The values of bulk modulus, mean nearest-neighbour distance and density shown here for 7 crystals with the rock-salt structure were obtained from calculations with RPBE, run in GPAW. The mean atomic mass is not a result of the calculations, but follows directly from the chemical formula.

| crystal | mean atomic mass (u) | bulk modulus (GPa) | mean nearest-neighbour distance (Å) | density (g/cm³) |
|---|---|---|---|---|
| AlP | 29 | 98.75 | 2.5518 | 2.90 |
| AlAs | 51 | 78.28 | 2.6711 | 4.44 |
| GaP | 50 | 85.58 | 2.6061 | 4.72 |
| GaAs | 72 | 67.20 | 2.7222 | 5.95 |
| InAs | 95 | 56.54 | 2.8975 | 6.48 |
| GeC | 42 | 174.82 | 2.1999 | 6.60 |
| InN | 64 | 148.76 | 2.3665 | 8.07 |

There is no exception here: the ordering by mean nearest-neighbour distance is the ordering by bulk modulus turned around. The mean nearest-neighbour distance rises steadily along AlAs 2.6711 Å, GaAs 2.7222 Å, InAs 2.8975 Å, a series in which one element moves down its group of the periodic table.